This page gives calculated minimum direct gaps for 11 crystals that contain bismuth. The calculations were done in GPAW at the HSE06@PBE level. The structures used here come from an earlier relaxation with PBE. Keep in mind that the mean atomic mass is worked out from the formula alone.

```
crystal      structure  mean atomic mass (u)  minimum direct gap (eV)
InBiTeS2          Imm2                103.10                    1.951
Bi2SeO2         I4/mmm                105.79                    2.058
KHf2BiO6         Fm-3m                 70.11                    2.297
Cs3BiSbI9         P3m1                133.68                    2.339
YBiO4         I4_1/amd                 60.31                    2.362
TaSn2BiO6         Pmm2                 72.33                    2.867
LuBi2ClO4       P4/mmm                 86.55                    2.867
Si4BiSb3O14       R-3m                 41.39                    3.511
BiPO5               Cc                 45.71                    3.526
BaCaYBiO6        F-43m                 57.13                    3.738
BiNO4         I4_1/amd                 47.83                    4.310
```

There is a rough trend that the mean atomic mass is lower where the minimum direct gap is larger. Cs3BiSbI9 and InBiTeS2 go the other way. Although the minimum direct gap of Cs3BiSbI9 (2.339 eV) is larger than that of InBiTeS2 (1.951 eV), the mean atomic mass of Cs3BiSbI9 (133.68 u) is higher than that of InBiTeS2 (103.10 u). Cs3BiSbI9 and YBiO4 have nearly the same minimum direct gap (2.339 eV and 2.362 eV), but clearly different mean atomic masses (133.68 u and 60.31 u). BiNO4 comes out with the largest minimum direct gap, at 4.310 eV, while InBiTeS2 has the smallest minimum direct gap, at 1.951 eV.